**Table of band gap, volume per atom and formation energy for crystals that contain oxygen**

Below are 13 crystals that contain oxygen. Their band gap, volume per atom and formation energy come from calculations with PBEsol in VASP.

```
crystal             band gap (eV)  volume per atom (Å³)  formation energy (eV/atom)
Ba6SiSnO10 (I-42m)           1.76                 17.49                      −2.640
Cs2MgS2O6 (R-3m)             4.80                 16.59                      −1.917
ZnCoSO (P3m1)                0.00                 14.61                      −0.551
TiRuPb4O8 (Cmmm)             0.00                 13.85                      −1.512
CaHfSnPbO6 (F-43m)           3.29                 13.44                      −2.429
NbTlO4 (Cmmm)                1.36                 13.16                      −1.881
ZnCdGePbO6 (R3)              0.53                 11.87                      −1.306
Ca2NiWO6 (Fm-3m)             0.82                 11.57                      −2.313
NaScO2 (I4_1/amd)            3.47                 11.25                      −2.857
ZrSiO4 (P-42_1m)             2.66                 10.17                      −3.000
TiNi2O4 (spinel)             0.64                 10.09                      −1.722
YAl3O6 (R3)                  4.99                  9.61                      −3.211
MgAl4CuO8 (F-43m)            0.00                  9.48                      −2.730
```

The formation energy and the band gap tend to move in opposite directions. A crystal with a higher formation energy usually has a smaller band gap. NbTlO4 does not fit the trend when compared with MgAl4CuO8. It has the higher formation energy of the two (−1.881 eV/atom and −2.730 eV/atom). However, its band gap is larger (1.36 eV and 0.00 eV). Cs2MgS2O6 and Ba6SiSnO10 do not follow the trend either. The band gap of Cs2MgS2O6 (4.80 eV) is larger than the band gap of Ba6SiSnO10 (1.76 eV). This is even though the formation energy of Cs2MgS2O6 (−1.917 eV/atom) is higher than that of Ba6SiSnO10 (−2.640 eV/atom). A similar formation energy does not mean a similar band gap. Cs2MgS2O6 and NbTlO4 have −1.917 eV/atom and −1.881 eV/atom for formation energy. For band gap they have 4.80 eV and 1.36 eV. The band gaps here come from PBEsol. These are usually smaller than measured band gaps.